For 9 crystals of space group R-3m that contain palladium, the table gives volume per atom and formation energy. The values come from SevenNet-0 calculations run in SevenNet.

| crystal | volume per atom (Å³) | formation energy (eV/atom) |
|---|---|---|
| Ca2Pd3Ge | 19.11 | -0.81 |
| AlPd | 15.29 | -0.78 |
| NaPd4Sb2 | 20.26 | -0.46 |
| In2Pd3Ge | 17.78 | -0.46 |
| LiY3Zn2Pd2 | 22.38 | -0.42 |
| CoPdRu2Si8 | 14.70 | -0.40 |
| FePd | 13.81 | -0.07 |
| NiPd | 13.44 | 0.07 |
| CoPd | 13.46 | 0.09 |

As a rule, the entries with a larger volume per atom are those with a lower formation energy. The trend does not hold for LiY3Zn2Pd2 and AlPd. Although the volume per atom of LiY3Zn2Pd2 is larger (22.38 Å³ versus 15.29 Å³), its formation energy is higher (-0.42 eV/atom versus -0.78 eV/atom). The formation energy is highest for CoPd and lowest for Ca2Pd3Ge, at 0.09 eV/atom and -0.81 eV/atom respectively.